## Calculated values of mean nearest-neighbour distance and formation energy for crystals that contain cadmium

For 18 crystals that contain cadmium, we calculated the mean nearest-neighbour distance and formation energy with vdW-DF-C09, using SIESTA. The results are given below.

| crystal | structure | mean nearest-neighbour distance (Å) | formation energy (eV/atom) |
|---|---|---|---|
| MgCdH4O4 | C2/m | 1.23 | -1.5343 |
| MgZn2CdO4 | Pm | 1.99 | -1.8483 |
| Zn2CdO3 | P3m1 | 2.00 | -1.4317 |
| Zn2CdSnO4 | Pm | 2.04 | -1.4998 |
| ZnCdO2 | P3m1 | 2.04 | -1.3227 |
| CdO | rock salt | 2.34 | -1.4053 |
| Mg2CdCl6 | P-31m | 2.54 | -1.9231 |
| MgCd2Cl6 | P-31m | 2.56 | -1.6482 |
| CdSe | zinc blende | 2.66 | -0.5293 |
| Cd3Sn5S8 | Fmm2 | 2.66 | -0.4570 |
| Zn2CdTe3 | I-4m2 | 2.70 | -0.2558 |
| Cd4SnS5 | R-3m | 2.73 | -0.7244 |
| CdSn3Se4 | C2/m | 2.77 | -0.4752 |
| Cd3Sn5Se8 | Fmm2 | 2.79 | -0.3104 |
| Cd4HgTe5 | Cm | 2.80 | -0.1943 |
| HgCdTe2 | Cm | 2.80 | -0.1513 |
| CdSe | rock salt | 2.83 | -0.5186 |
| InCd2Ag | F-43m | 2.98 | 0.0605 |

A larger mean nearest-neighbour distance is, in most cases, accompanied by a higher formation energy. Compared with Zn2CdO3, Mg2CdCl6 has a larger mean nearest-neighbour distance (2.54 Å against 2.00 Å) but a lower formation energy (-1.9231 eV/atom against -1.4317 eV/atom), contrary to the trend. The mean nearest-neighbour distance spans from 1.23 Å for MgCdH4O4 to 2.98 Å for InCd2Ag.